In this example, VASP and LDA were used to calculate the volume per atom and density for 7 crystals of four elements, and the results are collected in the table below. The mean atomic mass in the table is not a calculated result. It follows directly from the chemical formula.

```
crystal             mean atomic mass (u)  volume per atom (Å³)  density (g/cm³)
Cs2MgAsI (Ima2)                       98                 39.84            4.101
Zn5CdTe3S3 (P3m1)                     77                 23.59            5.388
Al3NiPtRu (P4mm)                      73                 12.83            9.397
Sr2TaBiO6 (P4/mmm)                    66                 14.73            7.453
Ti3Al6CuPt2 (Imm2)                    63                 14.54            7.225
LiFeTeS (P3m1)                        56                 18.80            4.912
YScIn2N4 (P4mm)                       52                 12.43            7.008
```

Among these crystals, Cs2MgAsI has the largest volume per atom (39.84 Å³). The smallest value, 12.43 Å³, is found for YScIn2N4. Next, compare volume per atom and density. In this table, a larger volume per atom usually goes along with a lower density. Looking closely, Sr2TaBiO6 and YScIn2N4 do not fit the pattern. The volume per atom is 14.73 Å³ for Sr2TaBiO6 and 12.43 Å³ for YScIn2N4, while the density is 7.453 g/cm³ for Sr2TaBiO6 and 7.008 g/cm³ for YScIn2N4, so the density of Sr2TaBiO6 is higher. Since density is mean atomic mass divided by volume per atom, a larger volume can be outweighed by heavier atoms. That is what happens for Sr2TaBiO6: its mean atomic mass is 66 u, against 52 u for YScIn2N4, so it ends up denser despite its larger volume per atom.